Here we collect Debye temperature and density of 10 crystals that contain copper, each value calculated with SevenNet-l3i5 using SevenNet 0.13.0.

| crystal | structure | elastic Debye temperature (K) | density (g/cm³) |
|---|---|---|---|
| LiCuO2 | C2/m | 455.6 | 4.352 |
| CuAgCl2 | P4/mmm | 146.4 | 5.068 |
| MgZnCdCuO4 | Pm | 314.6 | 5.138 |
| ScGa3Cu4O8 | P-3m1 | 442.4 | 5.611 |
| ZnCu2GeTe4 | Ama2 | 172.4 | 5.683 |
| CaZrCu2Sn2 | R3m | 257.9 | 6.345 |
| Zn3CuO4 | Pm-3m | 442.7 | 6.713 |
| CuBiO3 | R-3c | 296.6 | 7.639 |
| NiCuAg2Sn4 | C2/m | 173.0 | 7.921 |
| Co2Ni2Cu3Pd | Pmm2 | 385.9 | 9.366 |

- The density is highest for Co2Ni2Cu3Pd (9.366 g/cm³) and lowest for LiCuO2 (4.352 g/cm³).
- In this table the Debye temperature and the density show no clear relation.
- ZnCu2GeTe4 and NiCuAg2Sn4 have nearly the same Debye temperature (172.4 K and 173.0 K), but their density differs clearly: 5.683 g/cm³ against 7.921 g/cm³.